None of the values below were measured. The mean nearest-neighbour distance, elastic constant C33 and elastic constant C44 of these 14 crystals of space group P-3m1 were calculated with LDA in SIESTA.

| crystal | mean nearest-neighbour distance (Å) | C33 (GPa) | C44 (GPa) |
|---|---|---|---|
| CaPb2Bi2 | 3.219 | 48 | 3 |
| K2BaS2 | 3.039 | 43 | 19 |
| SrMg2Bi2 | 2.999 | 66 | 29 |
| Mg2CdBi2 | 2.964 | 67 | 9 |
| Ge2Bi2Se5 | 2.828 | 70 | 46 |
| In3Cu2 | 2.681 | 132 | 11 |
| PtSnS4 | 2.481 | 44 | 25 |
| Ni2RuGe6 | 2.449 | 198 | 31 |
| SiGe | 2.391 | 190 | 44 |
| ZrMoN2 | 2.199 | 742 | 245 |
| HfMoN2 | 2.194 | 782 | 261 |
| MgCd2F6 | 2.182 | 169 | 58 |
| TiMoN2 | 2.116 | 843 | 290 |
| TaVN2 | 2.099 | 873 | 304 |

TaVN2 tops the list for elastic constant C33 with 873 GPa, while K2BaS2 comes last with 43 GPa. As a rule, the mean nearest-neighbour distance falls as the elastic constant C33 rises in this table.

Not every pair fits. With an elastic constant C33 of 67 GPa, Mg2CdBi2 is ahead of PtSnS4 at 44 GPa, but its mean nearest-neighbour distance of 2.964 Å is larger than the 2.481 Å of PtSnS4. On average, the elastic constant C33 comes to 810 GPa for the 4 crystals that contain nitrogen, and to 103 GPa for the rest. Consider TiMoN2 843 GPa, ZrMoN2 742 GPa, HfMoN2 782 GPa. One element moves down its group at each step, but the elastic constant C33 goes up at some steps and down at others.